Results for crystals that contain ruthenium: mean nearest-neighbour distance, basal-plane product of resistivity and mean free path and basal-plane Drude plasma energy

Listed here are mean nearest-neighbour distance, basal-plane product of resistivity and mean free path and basal-plane Drude plasma energy for 8 crystals that contain ruthenium. The values were obtained from calculations with r2SCAN in the unnamed code.

| crystal | mean nearest-neighbour distance (Å) | basal-plane product of resistivity and mean free path (×10⁻¹⁶ Ω m²) | basal-plane Drude plasma energy (eV) |
|---|---|---|---|
| Ni2Ru2SiGe (P4mm) | 2.36 | 17.5 | 3.246 |
| Ru3Si2 (P-3m1) | 2.42 | 5.8 | 6.582 |
| TaAlRhRu (P4mm) | 2.62 | 11.6 | 4.857 |
| Ta2CuRu (P4mm) | 2.65 | 14.0 | 4.110 |
| AlRu5 (P-62m) | 2.66 | 8.9 | 4.368 |
| RhRu (P4/nmm) | 2.66 | 3.7 | 9.496 |
| RuMo2 (I4/mmm) | 2.67 | 4.5 | 7.717 |
| Pt3Ru (P4/mmm) | 2.71 | 4.7 | 7.547 |

Where the mean nearest-neighbour distance is larger, the basal-plane product of resistivity and mean free path is usually smaller. Not all crystals follow this pattern. For Ta2CuRu, the mean nearest-neighbour distance is 2.65 Å and thus larger than the 2.42 Å of Ru3Si2, while the basal-plane product of resistivity and mean free path of Ta2CuRu (14.0 ×10⁻¹⁶ Ω m²) is larger than that of Ru3Si2 (5.8 ×10⁻¹⁶ Ω m²). A second departure is seen between Pt3Ru and RhRu. The mean nearest-neighbour distance is larger for Pt3Ru (2.71 Å) than for RhRu (2.66 Å), whereas the basal-plane product of resistivity and mean free path is larger for Pt3Ru (4.7 ×10⁻¹⁶ Ω m²) than for RhRu (3.7 ×10⁻¹⁶ Ω m²). The crystals Ta2CuRu and RhRu have nearly the same mean nearest-neighbour distance (2.65 Å and 2.66 Å) but clearly different values of basal-plane product of resistivity and mean free path (14.0 ×10⁻¹⁶ Ω m² and 3.7 ×10⁻¹⁶ Ω m²).